## Formation energy and density of states near the Fermi level of crystals that contain cobalt

Below, formation energy and density of states near the Fermi level for 11 crystals that contain cobalt. All of it was calculated in VASP at the MS-B86bl level.

\begin{tabular}{lrrr}
\hline
crystal & structure & formation energy (eV/atom) & DOS within 0.2 eV of the Fermi level (states/eV per atom) \\
\hline
TaAlCoPt & P4mm & -0.667 & 0.480 \\
Co3Pt & Cu3Au type & -0.137 & 0.695 \\
Al3Co & P6\_3/mmc & -0.380 & 0.208 \\
TaAlCoIr & P4mm & -0.610 & 0.572 \\
TaAlCoRu & P4mm & -0.511 & 0.551 \\
AlCoNiIr & Pmmm & -0.402 & 0.721 \\
VCo3 & Cu3Au type & -0.176 & 0.588 \\
MnCo & CsCl type & -0.163 & 0.737 \\
CoSi & CsCl type & -0.444 & 0.549 \\
VCo & CsCl type & -0.225 & 0.586 \\
ZrCo & CsCl type & -0.417 & 0.585 \\
\hline
\end{tabular}

MnCo has the highest density of states near the Fermi level in the table, 0.737 states/eV per atom, while Al3Co has the lowest, 0.208 states/eV per atom. A higher density of states near the Fermi level usually comes with a higher formation energy here, with some exceptions. The trend fails for TaAlCoIr and Al3Co. TaAlCoIr leads in density of states near the Fermi level, 0.572 states/eV per atom to 0.208 states/eV per atom, and yet its formation energy of -0.610 eV/atom is lower than the -0.380 eV/atom of Al3Co. VCo3 and ZrCo match in density of states near the Fermi level, 0.588 states/eV per atom to 0.585 states/eV per atom, yet differ clearly in formation energy, -0.176 eV/atom to -0.417 eV/atom.